### Results for point defects in crystals that contain vanadium: change in volume per atom and distance to the site's neighbours

The following table gives the change in volume per atom and distance to the site's neighbours for 10 point defects in crystals that contain vanadium. The values are results of PET-OMat-S calculations run in UPET 0.3.1.

<table>
<tr><th>crystal</th><th>crystal structure</th><th>defect</th><th>change in volume (%)</th><th>mean distance to neighbours (Å)</th></tr>
<tr><td>VPt3</td><td>Cu3Au type</td><td>12.5% Ti</td><td>0.37</td><td>2.78</td></tr>
<tr><td>VTl2CS</td><td>P-6m2</td><td>7.14% Pb</td><td>0.64</td><td>2.73</td></tr>
<tr><td>V7Co</td><td>Im-3m</td><td>Zr-doped, cell of 32 atoms</td><td>2.03</td><td>2.67</td></tr>
<tr><td>VSi2</td><td>P6_422</td><td>16.7% Ti</td><td>1.73</td><td>2.62</td></tr>
<tr><td>TaVP2</td><td>C2</td><td>16.7% Fe</td><td>-0.52</td><td>2.44</td></tr>
<tr><td>VSiC2</td><td>R3m</td><td>Sc-doped, cell of 28 atoms</td><td>2.29</td><td>2.18</td></tr>
<tr><td>VO2</td><td>P4_2/mnm</td><td>In-doped, cell of 24 atoms</td><td>3.32</td><td>2.14</td></tr>
<tr><td>VCrWN3</td><td>P3m1</td><td>8.33% C</td><td>-0.40</td><td>2.11</td></tr>
<tr><td>VGaC2</td><td>R3m</td><td>Ge-doped, cell of 28 atoms</td><td>0.51</td><td>2.00</td></tr>
<tr><td>NbVO5</td><td>Pnma</td><td>Sn-doped, cell of 28 atoms</td><td>2.46</td><td>1.93</td></tr>
</table>

Comparing the columns for change in volume per atom and distance to the site's neighbours reveals no consistent trend. Of all crystals listed, In-doped VO2 shows the largest change in volume per atom (3.32 %). At the other end of the range stands TaVP2 with 16.7% Fe, with -0.52 %.